The minimum direct gaps of crystals of three elements

Calculations with HSE06@PBE in GPAW supplied the minimum direct gaps for the 8 crystals of three elements listed here. The atomic positions and cell shapes come from a prior relaxation at the LDA level. No calculation was needed for the mean atomic mass, which is fixed by the composition of each crystal.

```
crystal   structure  mean atomic mass (u)  minimum direct gap (eV)
SiGeO4         Cmmm                 27.45                     5.37
Si3SnO8        P3m1                 27.58                     5.23
HfSiO4         Cmmm                 45.10                     3.82
Al3AsP2        Imm2                 36.30                     2.26
MgHgS2          R3m                 72.25                     1.78
Mg5HgTe6       P3m1                 90.64                     1.70
Ag3SbS3         R3c                 77.36                     1.56
GaIn3N4      P6_3mc                 58.78                     1.16
```

The minimum direct gap ranges from 1.16 eV for GaIn3N4 to 5.37 eV for SiGeO4. As a rule, though not without exceptions, the mean atomic mass falls as the minimum direct gap rises. The tendency does not hold everywhere. For Mg5HgTe6, the minimum direct gap is 1.70 eV, above the 1.16 eV of GaIn3N4, but the mean atomic mass of Mg5HgTe6, 90.64 u, is higher than that of GaIn3N4, 58.78 u. For the 3 members of the table that contain oxygen, the mean minimum direct gap comes to 4.81 eV. The other crystals reach a mean of 1.69 eV.